For 6 sheets that contain tellurium I have computed the band gap, ionisation energy and electron affinity with HSE06@PBE, using GPAW. The results are collected in the table below. I did not relax the structures with the method used for the properties but beforehand, with PBE+D3(BJ).

```
crystal            form  band gap (eV)  ionisation energy (eV)  electron affinity (eV)
WTeSe          4 layers          1.044                    4.24                    3.20
Sb2Te3         2 layers          0.837                    4.74                    3.90
Bi5SbTe9   single layer          1.424                    5.51                    4.09
Bi2Te3         2 layers          0.846                    5.06                    4.21
Bi4Te4SeS      2 layers          0.819                    5.22                    4.40
Bi2Te2Se       3 layers          0.606                    5.13                    4.52
```

No crystal in the table exceeds Bi5SbTe9 in band gap (1.424 eV), and none falls below Bi2Te2Se (0.606 eV). Looking down the table, I see that the crystals with a larger electron affinity mostly show a smaller band gap. Consider Bi5SbTe9 and WTeSe. The electron affinity is 4.09 eV for Bi5SbTe9 and 3.20 eV for WTeSe, so Bi5SbTe9 has the larger electron affinity. Its band gap, however, is larger: 1.424 eV, as against 1.044 eV.